We computed the distance to the site's neighbours and change in volume per atom of 17 point defects in crystals that contain indium with PBE+D3(BJ) in VASP. The values are listed below.

| crystal | crystal structure | defect | mean distance to neighbours (Å) | change in volume (%) |
|---|---|---|---|---|
| Ga3InSe3S | P3m1 | Pb-doped, cell of 32 atoms | 2.7732 | 1.2 |
| InSbTe3 | P-1 | Pb-doped, cell of 30 atoms | 3.1666 | 0.7 |
| In2Sb2Te5Se | Cm | 20% Bi | 3.1043 | 0.6 |
| GaInS2 | P-3m1 | 6.25% As | 2.4266 | 0.4 |
| In8Se7S | Pm | 12.5% Cd | 2.6598 | −0.2 |
| Ga6In2Te3Se5 | P3m1 | 16.7% Sn | 2.9389 | −0.2 |
| Ga2In2Se3S | P3m1 | 25% Pb | 2.9438 | −0.6 |
| Ga3InS4 | P3m1 | Si-doped, cell of 32 atoms | 2.2691 | −0.7 |
| In6Te3Se2S | P3m1 | Ga-doped, cell of 48 atoms | 2.5743 | −0.7 |
| GaIn3Se2S2 | P3m1 | As-doped, cell of 32 atoms | 2.6157 | −0.7 |
| In2Te5 | Cmc2_1 | 25% Sn | 3.0140 | −0.9 |
| Ga2In2SeS3 | P3m1 | Hg-doped, +1.5% biaxial strain in the (0001) plane, cell of 32 atoms | 2.7127 | −0.9 |
| In2BiSb | P4mm | Sn-doped, cell of 32 atoms | 3.1316 | −1.0 |
| GaInTe2 | P-6m2 | Fe-doped, cell of 32 atoms | 2.5303 | −1.2 |
| GaInSeS | P-6m2 | Hg-doped, cell of 32 atoms | 2.7105 | −1.3 |
| Ga2In2TeSe3 | P3m1 | 8.33% P | 2.5129 | −1.6 |
| LiInI2Br2 | P2/m | Zn-doped, cell of 24 atoms | 2.7735 | −2.9 |

The distance to the site's neighbours does not follow the change in volume per atom in any obvious way here. Of all entries, Pb-doped Ga3InSe3S shows the largest change in volume per atom, at 1.2 %, while Zn-doped LiInI2Br2 shows the smallest change in volume per atom, at −2.9 %.